Table of minimum optical phonon frequency, elastic constant C13 and density for crystals of space group P4mm

The table lists minimum optical phonon frequency, elastic constant C13 and density for 11 crystals of space group P4mm, all calculated with PET-MAD-S 1.6 in UPET.

```
crystal      min. optical phonon at Γ (cm⁻¹)  C13 (GPa)  density (g/cm³)
LaYGa4Pt4                                 38        112           11.277
Ti3Al11W2                                 68         69            5.472
Mo2Si3Ge                                 166         69            7.043
NaSr2SiCl                                 47          2            2.057
Ti2Al10W3Mo                               59         81            6.904
PtRhMo2                                   57        177           13.529
Li2PbSbP                                  45         27            5.297
Li2PbBiP                                  35         22            6.211
Na2Mg2SbP                                 74          8            2.831
Cu2GeSbP                                  34         33            6.220
NaSr2CBr                                  46          1            3.255
```

Crystals with a higher density tend to have a higher elastic constant C13 as well, though not in every case. Not every pair follows the tendency. The density of Cu2GeSbP is higher than that of Ti3Al11W2 (6.220 g/cm³ versus 5.472 g/cm³), while its elastic constant C13 of 33 GPa is lower than the 69 GPa of Ti3Al11W2.

Among the 3 crystals that contain molybdenum, the mean elastic constant C13 comes to 109 GPa, while the others have a mean of 34 GPa. Range of elastic constant C13: from 1 GPa for NaSr2CBr up to 177 GPa for PtRhMo2.